## A survey of density, longitudinal speed of sound, elastic constant C13 and elastic constant C33 in crystals of four elements

Calculations with PET-MAD-S 1.6+D3(BJ) in UPET supplied the density, longitudinal speed of sound, elastic constant C13 and elastic constant C33 for the 10 crystals of four elements listed here.

| crystal | density (g/cm³) | longitudinal speed of sound (km/s) | C13 (GPa) | C33 (GPa) |
|---|---|---|---|---|
| ZnAlInS4 (I-4) | 3.6 | 4.768 | 35.09 | 72 |
| Al2InAsP2 (P3m1) | 3.7 | 5.739 | 37.03 | 145 |
| GaBPN (P3m1) | 4.5 | 8.390 | 49.83 | 431 |
| YSc2Al2N5 (R-3m) | 4.8 | 9.218 | 81.62 | 468 |
| Zn2Cd3Se2S3 (R3m) | 5.0 | 4.150 | 43.21 | 109 |
| ZnCd4Te3Se2 (R3m) | 5.7 | 3.374 | 30.11 | 78 |
| Sc3Ga3WO12 (R3) | 5.8 | 6.720 | 127.46 | 340 |
| Cd4Hg2TeS5 (P3m1) | 5.9 | 3.541 | 41.55 | 85 |
| SrLi2HfGe2 (P-62m) | 5.9 | 4.463 | 34.44 | 119 |
| Y2ScInN4 (R3m) | 6.2 | 7.120 | 83.19 | 342 |

The highest elastic constant C13 in the table belongs to Sc3Ga3WO12 (127.46 GPa), the lowest to ZnCd4Te3Se2 (30.11 GPa). There is a general tendency for the elastic constant C33 to be higher where the elastic constant C13 is higher. One departure from the rule concerns Zn2Cd3Se2S3 and Al2InAsP2. Although Zn2Cd3Se2S3 has the higher elastic constant C13 (43.21 GPa, compared with 37.03 GPa), its elastic constant C33 of 109 GPa is lower than the 145 GPa of Al2InAsP2. For the 3 members of the table that contain scandium, the mean elastic constant C13 comes to 97.42 GPa. The other crystals reach a mean of 38.75 GPa.